We computed the electron affinity, ionisation energy and mean nearest-neighbour distance of 10 films with (100) faces at the PBEsol level in VASP, and the table gathers the values.

```
crystal          crystal structure                    film  electron affinity (eV)  ionisation energy (eV)  mean nearest-neighbour distance (Å)
SnPb4Se5(100)               I4/mmm                   4.3 Å                    3.37                    4.67                               2.8029
NaInTeSe(100)                 C2/m                   4.0 Å                    3.66                    5.78                               2.7882
Cd5TeSe2S2(100)              I-4m2                   6.5 Å                    4.17                    5.33                               2.5630
Hf5S2O8(100)                     –  12 Å, S at the surface                    5.06                    6.49                               2.0879
Mg3Zn2O5(100)                 C2/m                   8.7 Å                    4.07                    4.18                               1.9811
ZrTiO4(100)                   C2/m                  10.1 Å                    4.04                    6.03                               1.9631
Sc3Al2N5(100)                 C2/m                   8.8 Å                    3.07                    4.02                               1.9596
SiGeO4(100)                P-42_1m                   8.6 Å                    5.45                    8.42                               1.7702
LiCoPO4(100)                   I-4                   4.8 Å                    4.96                    5.41                               1.6445
SiO2(100)                   Pna2_1                  10.2 Å                    4.63                    6.91                               1.5826
```

The ionisation energy is highest for SiGeO4(100) (8.42 eV) and lowest for Sc3Al2N5(100) (4.02 eV). The electron affinity and the ionisation energy largely go together in this set: a larger electron affinity usually comes with a higher ionisation energy. Cd5TeSe2S2(100) and NaInTeSe(100) run against this pattern. Cd5TeSe2S2(100) has the larger electron affinity (4.17 eV vs. 3.66 eV), and still its ionisation energy, 5.33 eV, is lower than the 5.78 eV found for NaInTeSe(100).